**Films with (11-20) faces compared by minimum direct gap, electron affinity and ionisation energy**

Here we look at 13 films with (11-20) faces. For each one, the table gives the minimum direct gap, electron affinity and ionisation energy, calculated with LDA using CP2K 2026.2. A different method, r2SCAN, was used earlier to relax the crystal structures.

\begin{tabular}{lrrrrr}
\hline
crystal & crystal structure & film & minimum direct gap (eV) & electron affinity (eV) & ionisation energy (eV) \\
\hline
AlBN2(11-20) & P3m1 & 5.7 Å & 2.45 & 2.89 & 5.336 \\
SiSn(11-20) & wurtzite & 8.4 Å, H-capped & 1.80 & 3.28 & 4.798 \\
ScTlS2(11-20) & P6\_3/mmc & 7.5 Å & 1.72 & 3.29 & 5.008 \\
Ga4CdAs4S(11-20) & R3m & 4.0 Å & 1.95 & 3.71 & 5.446 \\
GaAlN2(11-20) & R3m & 7.8 Å & 1.87 & 3.95 & 5.821 \\
ScGaCu2O4(11-20) & P-3m1 & 4.6 Å & 0.88 & 3.96 & 4.728 \\
Al2In3As5(11-20) & R3m & 8.4 Å & 1.14 & 4.04 & 5.179 \\
MgS2(11-20) & R-3m & 9.8 Å & 1.09 & 4.19 & 4.992 \\
Zn2Cd2HgS5(11-20) & R3m & 8.0 Å & 1.57 & 4.53 & 6.100 \\
RbSbF6(11-20) & R-3 & 15.5 Å & 4.95 & 5.02 & 9.961 \\
ZnGeN2(11-20) & R3m & 8.0 Å & 0.45 & 5.32 & 5.747 \\
La2ZnNiO6(11-20) & R-3 & 5.5 Å & 0.24 & 6.04 & 6.267 \\
GaInF6(11-20) & R-3 & 5.2 Å & 3.66 & 6.47 & 10.130 \\
\hline
\end{tabular}

The ionisation energy runs from 4.728 eV for ScGaCu2O4(11-20) up to 10.130 eV for GaInF6(11-20). As a general tendency, the electron affinity is larger where the ionisation energy is higher. AlBN2(11-20) and ScGaCu2O4(11-20) go against this. With 5.336 eV, AlBN2(11-20) has the higher ionisation energy (for ScGaCu2O4(11-20) it is 4.728 eV), but the electron affinity of AlBN2(11-20), 2.89 eV, is smaller than that of ScGaCu2O4(11-20), 3.96 eV. Ga4CdAs4S(11-20) and MgS2(11-20) are another exception: Ga4CdAs4S(11-20) has the higher ionisation energy (5.446 eV against 4.992 eV), yet its electron affinity is smaller than that of MgS2(11-20) (3.71 eV against 4.19 eV). The ionisation energy is almost equal for RbSbF6(11-20) (9.961 eV) and GaInF6(11-20) (10.130 eV). Their electron affinity, however, differs clearly, with 5.02 eV for RbSbF6(11-20) and 6.47 eV for GaInF6(11-20).